Formation energy and lattice parameter a computed for crystals of space group P6_422 that contain silicon

For 6 crystals of space group P6_422 that contain silicon, the formation energy and lattice parameter a were calculated with PBEsol in VASP 6.6.1 and are given in the table. The mean atomic mass is not a calculated result but follows from the formula.

```json
[
  {"crystal": "CrSi2", "formation energy (eV/atom)": -0.470, "a (Å)": 4.3666, "mean atomic mass (u)": 36.1},
  {"crystal": "VSi2", "formation energy (eV/atom)": -0.594, "a (Å)": 4.5263, "mean atomic mass (u)": 35.7},
  {"crystal": "WSi2", "formation energy (eV/atom)": -0.381, "a (Å)": 4.5783, "mean atomic mass (u)": 80.0},
  {"crystal": "TaSi2", "formation energy (eV/atom)": -0.580, "a (Å)": 4.7651, "mean atomic mass (u)": 79.0},
  {"crystal": "NbSi2", "formation energy (eV/atom)": -0.665, "a (Å)": 4.7701, "mean atomic mass (u)": 49.7},
  {"crystal": "SiO2", "formation energy (eV/atom)": -2.877, "a (Å)": 5.0862, "mean atomic mass (u)": 20.0}
]
```

Where the lattice parameter a is larger, the formation energy is usually lower. WSi2 does not follow this tendency. Compared with CrSi2, it has the larger lattice parameter a (4.5783 Å against 4.3666 Å), but the higher formation energy (−0.381 eV/atom against −0.470 eV/atom).

A lattice parameter a of 5.0862 Å is calculated for SiO2, the largest value in the table. The smallest, 4.3666 Å, belongs to CrSi2. The series VSi2 4.5263 Å, NbSi2 4.7701 Å, TaSi2 4.7651 Å follows one element down its group, yet the lattice parameter a does not move in one direction.